For 14 crystals of three elements we calculated the formation energy and density of states near the Fermi level with PBE in GPAW, and the results are gathered in the table below. The mean atomic mass is not a result of the calculations but follows directly from the chemical formula.

<table>
<tr><th>crystal</th><th>mean atomic mass (u)</th><th>formation energy (eV/atom)</th><th>DOS within 0.2 eV of the Fermi level (states/eV per atom)</th></tr>
<tr><td>VAlB4 (Pmmm)</td><td>20.2</td><td>-0.3450</td><td>0.33</td></tr>
<tr><td>SrCuO2 (Cmcm)</td><td>45.8</td><td>-1.6865</td><td>0.18</td></tr>
<tr><td>NbMo2Si6 (C222)</td><td>50.4</td><td>-0.4884</td><td>0.29</td></tr>
<tr><td>Al3InCu2 (Fmm2)</td><td>53.8</td><td>-0.0684</td><td>0.35</td></tr>
<tr><td>Al2Cu5Ag (R-3m)</td><td>59.9</td><td>-0.1160</td><td>0.28</td></tr>
<tr><td>Zr2TaN3 (P-3m1)</td><td>67.6</td><td>-1.4751</td><td>0.38</td></tr>
<tr><td>SrAl2In2 (Imm2)</td><td>74.2</td><td>-0.2250</td><td>0.27</td></tr>
<tr><td>TaNbNi6 (Pmm2)</td><td>78.3</td><td>-0.3434</td><td>0.65</td></tr>
<tr><td>Lu2MgC2 (P-3m1)</td><td>79.7</td><td>-0.0430</td><td>0.05</td></tr>
<tr><td>Na2CdPb (F-43m)</td><td>91.4</td><td>-0.1674</td><td>0.21</td></tr>
<tr><td>NiReP (P-62m)</td><td>92.0</td><td>-0.2755</td><td>0.55</td></tr>
<tr><td>ScTaMo4 (F-43m)</td><td>101.6</td><td>-0.0318</td><td>0.51</td></tr>
<tr><td>FeCoPt (Imm2)</td><td>103.3</td><td>-0.0826</td><td>1.12</td></tr>
<tr><td>Cu2AuSn (Heusler)</td><td>110.7</td><td>0.0125</td><td>0.27</td></tr>
</table>

The density of states near the Fermi level ranges from 0.05 states/eV per atom for Lu2MgC2 up to 1.12 states/eV per atom for FeCoPt. In this table the mean atomic mass and the density of states near the Fermi level show no clear relation to each other. Although the mean atomic mass of ScTaMo4 (101.6 u) is almost equal to that of FeCoPt (103.3 u), the two crystals differ markedly in density of states near the Fermi level: 0.51 states/eV per atom against 1.12 states/eV per atom.